This entry holds the band gap, density and lattice parameter a of 12 crystals of space group I-42m that contain selenium, as calculated with LDA in CP2K.

\begin{tabular}{lrrr}
\hline
crystal & band gap (eV) & density (g/cm³) & a (Å) \\
\hline
ZrZnCu2Se4 & 0.762 & 5.65 & 5.65 \\
CdCu2GeSe4 & 0.000 & 5.88 & 5.68 \\
MgAg2SiSe4 & 0.586 & 5.03 & 5.75 \\
Cu2HgSnSe4 & 0.000 & 6.71 & 5.77 \\
Mg2AlAgSe4 & 1.583 & 4.20 & 5.91 \\
Mg2GaAgSe4 & 1.136 & 4.54 & 5.92 \\
Ag2HgSnSe4 & 0.000 & 6.64 & 5.95 \\
MgCd2HgSe4 & 0.474 & 5.83 & 6.01 \\
K2GaInSe4 & 1.827 & 4.73 & 7.83 \\
AlIn3Se4 & 0.000 & 5.74 & 7.86 \\
Rb2GaInSe4 & 1.859 & 5.09 & 8.07 \\
Cs2GaInSe4 & 1.770 & 5.29 & 8.37 \\
\hline
\end{tabular}

In most pairs of crystals, the one with the higher density has the smaller band gap. Rb2GaInSe4 and Mg2AlAgSe4 go against this tendency. Rb2GaInSe4 has the higher density (5.09 g/cm³ against 4.20 g/cm³), yet its band gap is larger (1.859 eV against 1.583 eV).